### Table of minimum optical phonon frequency, Debye temperature, mean nearest-neighbour distance and density for crystals of space group Amm2

For 11 crystals of space group Amm2 I calculated the minimum optical phonon frequency, Debye temperature, mean nearest-neighbour distance and density with GFN1-xTB, using tblite, and collected the results below.

```
crystal     min. optical phonon at Γ (cm⁻¹)  elastic Debye temperature (K)  mean nearest-neighbour distance (Å)  density (g/cm³)
TiSi3C4                               161.8                            796                                1.926              3.3
B4BiP3                                 94.9                            614                                2.021              5.2
RhRu11                                 95.8                            458                                2.675             11.9
Al4AsP3                                68.9                            437                                2.392              2.7
AlGa3SbP3                              34.2                            335                                2.422              4.0
Ga4SbAs2P                              26.2                            277                                2.484              4.9
AlGa3SbAs3                             22.0                            261                                2.497              4.9
In4AsP3                                29.0                            239                                2.587              4.8
TaSi3Ge4                               25.7                            228                                2.437              5.1
In8As5P3                               14.8                            203                                2.597              5.2
In3TlAs3P                              22.3                            194                                2.623              5.9
```

Debye temperature and minimum optical phonon frequency tend to move together here. The crystals with a higher Debye temperature mostly show a higher minimum optical phonon frequency. This does not hold for AlGa3SbAs3 and TaSi3Ge4, though: the Debye temperature of AlGa3SbAs3 is higher (261 K compared with 228 K), yet its minimum optical phonon frequency is lower than that of TaSi3Ge4 (22.0 cm⁻¹ compared with 25.7 cm⁻¹). TiSi3C4 has the highest Debye temperature in the table at 796 K, and In3TlAs3P the lowest at 194 K. Averaged over the 6 crystals that contain arsenic, the Debye temperature is 268 K. For the rest it is 486 K.